Crystals of space group R-3m that contain sulfur and their calculated Debye temperature, lattice parameter c, density and Young's modulus

We take 6 crystals of space group R-3m that contain sulfur and compare their Debye temperature, lattice parameter c, density and Young's modulus, calculated with LDA using GPAW.

```
crystal  elastic Debye temperature (K)  c (Å)  density (g/cm³)  Young's modulus (GPa)
CsBiS2                           220.6  23.66              5.9                     62
RbYS2                            319.7  22.35              3.9                     79
KYS2                             361.9  21.34              3.3                     82
NaYS2                            378.5  19.38              3.4                     86
LiYS2                            392.5  17.96              3.5                     88
LiAlS2                           585.6  17.75              2.7                    125
```

If you line the crystals up by Debye temperature, their Young's modulus follows the same sequence exactly. Down one group, LiYS2 88 GPa, NaYS2 86 GPa, KYS2 82 GPa, RbYS2 79 GPa, the Young's modulus decreases each time.